### Density of states near the Fermi level and work function of films with (101) faces

We look at 14 films with (101) faces. The table gives their density of states near the Fermi level and work function. The values were calculated in the unnamed code with HSE06. The structures used here come from an earlier relaxation with r2SCAN.

<table>
<tr><th>crystal</th><th>crystal structure</th><th>film</th><th>DOS within 0.2 eV of the Fermi level (states/eV per atom)</th><th>work function (eV)</th></tr>
<tr><td>TiNb2Mo3(101)</td><td>P4/mmm</td><td>12.0 Å</td><td>0.774</td><td>3.584</td></tr>
<tr><td>Sc2Sb(101)</td><td>P4/nmm</td><td>11.0 Å</td><td>0.754</td><td>2.736</td></tr>
<tr><td>Nb4Sn3(101)</td><td>I4/mmm</td><td>3.5 Å</td><td>0.737</td><td>3.687</td></tr>
<tr><td>V8Pt(101)</td><td>I4/mmm</td><td>8.6 Å</td><td>0.722</td><td>3.765</td></tr>
<tr><td>Ta3WMo2(101)</td><td>P4/mmm</td><td>12.1 Å</td><td>0.695</td><td>3.795</td></tr>
<tr><td>Ti2Pd(101)</td><td>I4/mmm</td><td>11.8 Å</td><td>0.645</td><td>3.183</td></tr>
<tr><td>Ta5W4Mo(101)</td><td>P4/mmm</td><td>12.6 Å</td><td>0.572</td><td>4.004</td></tr>
<tr><td>Ti2N(101)</td><td>rutile</td><td>7.7 Å</td><td>0.522</td><td>2.989</td></tr>
<tr><td>Hf3Si2(101)</td><td>P4/mbm</td><td>4.8 Å</td><td>0.510</td><td>3.722</td></tr>
<tr><td>Sc3AlCu2(101)</td><td>P4/mmm</td><td>12.3 Å</td><td>0.465</td><td>3.559</td></tr>
<tr><td>Mg2TaPt3(101)</td><td>P4/mmm</td><td>11.1 Å</td><td>0.350</td><td>4.195</td></tr>
<tr><td>Al4Ni5Cu(101)</td><td>P4/mmm</td><td>11.3 Å</td><td>0.348</td><td>4.236</td></tr>
<tr><td>WGe2(101)</td><td>I4/mmm</td><td>15.3 Å</td><td>0.321</td><td>4.925</td></tr>
<tr><td>VO2(101)</td><td>P4_2/mnm</td><td>11.9 Å</td><td>0.098</td><td>5.605</td></tr>
</table>

Crystals with a larger work function mostly have a lower density of states near the Fermi level. The trend has exceptions. One is Ta3WMo2(101). Its work function is 3.795 eV, above the 3.559 eV of Sc3AlCu2(101). But its density of states near the Fermi level, 0.695 states/eV per atom, is higher than the 0.465 states/eV per atom of Sc3AlCu2(101). The work function of TiNb2Mo3(101) is 3.584 eV, close to the 3.559 eV of Sc3AlCu2(101). The density of states near the Fermi level, however, is 0.774 states/eV per atom for TiNb2Mo3(101) and 0.465 states/eV per atom for Sc3AlCu2(101).